Here we turn to 11 crystals of space group Cm. Their volume per atom, band gap and density, as listed in the table, come from calculations with revTPSS performed in VASP. Only the mean atomic mass is independent of the calculations. It is obtained from the formula of each crystal.

```json
[
  {"crystal": "Al2Ga3BN6", "volume per atom (Å³)": 10.206, "band gap (eV)": 2.80, "mean atomic mass (u)": 29.83, "density (g/cm³)": 4.85},
  {"crystal": "Ta2NbN3", "volume per atom (Å³)": 10.871, "band gap (eV)": 0.00, "mean atomic mass (u)": 82.80, "density (g/cm³)": 12.65},
  {"crystal": "CoNiRu", "volume per atom (Å³)": 11.576, "band gap (eV)": 0.00, "mean atomic mass (u)": 72.90, "density (g/cm³)": 10.46},
  {"crystal": "Y2AlIn3N6", "volume per atom (Å³)": 12.835, "band gap (eV)": 0.42, "mean atomic mass (u)": 52.77, "density (g/cm³)": 6.83},
  {"crystal": "Sc2HfGeO7", "volume per atom (Å³)": 13.764, "band gap (eV)": 4.52, "mean atomic mass (u)": 41.18, "density (g/cm³)": 4.97},
  {"crystal": "ScGaIn2N4", "volume per atom (Å³)": 14.424, "band gap (eV)": 0.79, "mean atomic mass (u)": 50.04, "density (g/cm³)": 5.76},
  {"crystal": "TaAl6Cu2Mo2", "volume per atom (Å³)": 14.637, "band gap (eV)": 0.00, "mean atomic mass (u)": 60.17, "density (g/cm³)": 6.83},
  {"crystal": "ZrWMoO8", "volume per atom (Å³)": 17.395, "band gap (eV)": 2.87, "mean atomic mass (u)": 45.36, "density (g/cm³)": 4.33},
  {"crystal": "SiGe", "volume per atom (Å³)": 21.530, "band gap (eV)": 0.45, "mean atomic mass (u)": 50.36, "density (g/cm³)": 3.88},
  {"crystal": "Ga3InSbP3", "volume per atom (Å³)": 23.573, "band gap (eV)": 0.53, "mean atomic mass (u)": 67.33, "density (g/cm³)": 4.74},
  {"crystal": "Si2Ge3Sn5", "volume per atom (Å³)": 27.500, "band gap (eV)": 0.00, "mean atomic mass (u)": 86.76, "density (g/cm³)": 5.24}
]
```

At the upper end of the density values stands Ta2NbN3 with 12.65 g/cm³. The lower end is held by SiGe, with 3.88 g/cm³. Where the density is higher, the band gap is usually smaller. A comparison of Sc2HfGeO7 with SiGe runs the other way. With 4.97 g/cm³ against 3.88 g/cm³, the density of Sc2HfGeO7 is higher, while its band gap, 4.52 eV against 0.45 eV, is larger.